Crystals of four elements compared by density, maximum zone-centre phonon frequency without LO shift and volume per atom

Here we compare 9 crystals of four elements. We calculate their density, maximum zone-centre phonon frequency without LO shift and volume per atom with MACE-MPA-0, using MACE 0.3.16. The formula fixes the mean atomic mass, so no calculation enters it.

| crystal | structure | density (g/cm³) | max. phonon at Γ, no LO shift (cm⁻¹) | mean atomic mass (u) | volume per atom (Å³) |
|---|---|---|---|---|---|
| Ca2YNbO6 | Cc | 3.821 | 729.9 | 35.8 | 15.55 |
| YSc3GaN5 | I4mm | 5.020 | 685.1 | 36.4 | 12.03 |
| WSi2GeO8 | P3 | 3.322 | 1055.7 | 36.7 | 18.35 |
| KLiBi2O6 | R32 | 6.549 | 644.1 | 56.0 | 14.20 |
| AuSn2AsO6 | Pmm2 | 7.330 | 699.6 | 60.5 | 13.71 |
| Al2CoCuRu2 | Cmmm | 8.113 | 329.1 | 63.1 | 12.92 |
| BiPSe2O2 | Cmmm | 6.125 | 643.1 | 71.6 | 19.42 |
| HfMoTe2Se2 | P2/m | 7.349 | 205.1 | 114.6 | 25.89 |
| BaZrAu2Se4 | Imm2 | 6.148 | 231.3 | 117.3 | 31.68 |

Of all entries, Al2CoCuRu2 shows the highest density (8.113 g/cm³), while WSi2GeO8 shows the lowest density (3.322 g/cm³). Where the density is higher, the maximum zone-centre phonon frequency without LO shift tends to be lower.

The tendency fails for AuSn2AsO6 against BiPSe2O2: the density of AuSn2AsO6 is higher (7.330 g/cm³ versus 6.125 g/cm³), and still its maximum zone-centre phonon frequency without LO shift is higher (699.6 cm⁻¹ versus 643.1 cm⁻¹). For BiPSe2O2 and BaZrAu2Se4, the density is almost equal at 6.125 g/cm³ and 6.148 g/cm³, whereas the maximum zone-centre phonon frequency without LO shift comes to 643.1 cm⁻¹ and 231.3 cm⁻¹.